## Crystals that contain germanium: mean nearest-neighbour distance, effective hole mass and minimum direct gap

This table holds calculated mean nearest-neighbour distance, effective hole mass and minimum direct gap for 8 crystals that contain germanium. The method was r2SCAN, and the program VASP. The mean atomic mass in the table is not a result of the calculations. It follows directly from the chemical formula.

```
crystal,structure,mean nearest-neighbour distance (Å),hole mass (mₑ),minimum direct gap (eV),mean atomic mass (u)
Ge2PbTe2Se,Cm,2.76,0.251,0.80,114.44
Ge2Sb2Te3S2,Cm,2.60,0.177,0.43,92.86
BeGeAs2,I-42d,2.30,0.189,1.38,57.87
Si2GeSnS8,P3,2.15,1.083,1.48,42.00
Hf2GeSnO8,Cmmm,1.97,1.738,2.65,56.36
MnGeO3,R-3,1.92,2.521,2.10,35.11
Al4GeO8,C2/m,1.79,4.448,4.82,23.73
Ti2SiGeO8,I-4m2,1.73,1.955,3.12,27.04
```

As a tendency, the crystals whose minimum direct gap is larger also show a larger effective hole mass. Against the tendency, BeGeAs2 shows a larger minimum direct gap than Ge2PbTe2Se (1.38 eV against 0.80 eV) together with a smaller effective hole mass (0.189 mₑ against 0.251 mₑ). Averaged over the 4 crystals that contain oxygen, the effective hole mass is 2.666 mₑ, against 0.425 mₑ for the remaining crystals.